**Crystals of space group F-43m that contain fluorine: computed lattice parameter a and maximum atomic spin moment**

We look at 9 crystals of space group F-43m that contain fluorine in this table. The lattice parameter a and maximum atomic spin moment were calculated with PBEsol, using VASP 6.6.1.

| crystal | a (Å) | max. spin moment of an atom (μB) |
|---|---|---|
| CsRbKCrF6 | 8.87 | 2.79 |
| CsRbMnF6 | 8.69 | 2.70 |
| K2NaCoF6 | 8.68 | 3.10 |
| CsKMnF6 | 8.59 | 2.70 |
| CsNaMnF6 | 8.47 | 2.70 |
| KVAgF6 | 8.42 | 0.96 |
| RbKCrF6 | 8.33 | 1.88 |
| KNaVF6 | 8.21 | 0.95 |
| KLiVF6 | 7.82 | 0.96 |

Compare the maximum atomic spin moment with the lattice parameter a. On the whole, a larger maximum atomic spin moment comes with a larger lattice parameter a. Compare K2NaCoF6 with CsRbKCrF6. The maximum atomic spin moment is 3.10 μB for K2NaCoF6 and 2.79 μB for CsRbKCrF6. By the tendency, you would expect the opposite of what we find: the lattice parameter a of K2NaCoF6 is smaller, 8.68 Å against 8.87 Å. The lattice parameter a spans a range from 7.82 Å for KLiVF6 to 8.87 Å for CsRbKCrF6.